Films with (001) faces, with calculated band gap and ionisation energy

For 7 films with (001) faces, the band gap and ionisation energy were calculated with PW91 in SIESTA and collected in the table below. Structural relaxation had been carried out earlier with a different method, PBE.

| crystal | crystal structure | film | band gap (eV) | ionisation energy (eV) |
|---|---|---|---|---|
| Ta3N5(001) | Cmcm | 20.7 Å | 1.158 | 4.71 |
| LiAlO2(001) | P4_12_12 | 9.4 Å | 3.799 | 6.39 |
| Nb3N5(001) | Cmcm | 5.2 Å | 0.428 | 5.25 |
| ZnP2O6(001) | C2/c | 9.5 Å | 2.476 | 7.13 |
| AgReO4(001) | I4_1/a | 14.5 Å | 2.439 | 7.41 |
| ZnWO4(001) | P2/c | 5.0 Å | 3.813 | 7.68 |
| ScN(001) | rock salt | 4.5 Å | 0.491 | 3.13 |

- The band gap ranged from 0.428 eV for Nb3N5(001) to 3.813 eV for ZnWO4(001).
- A larger band gap mostly went together with a higher ionisation energy.
- An exception was LiAlO2(001): its band gap of 3.799 eV was larger than the 2.439 eV of AgReO4(001), yet its ionisation energy, 6.39 eV, was lower than that of AgReO4(001), 7.41 eV.
- Averaged over the 4 crystals that contain oxygen, the band gap was 3.132 eV, and over the rest 0.692 eV.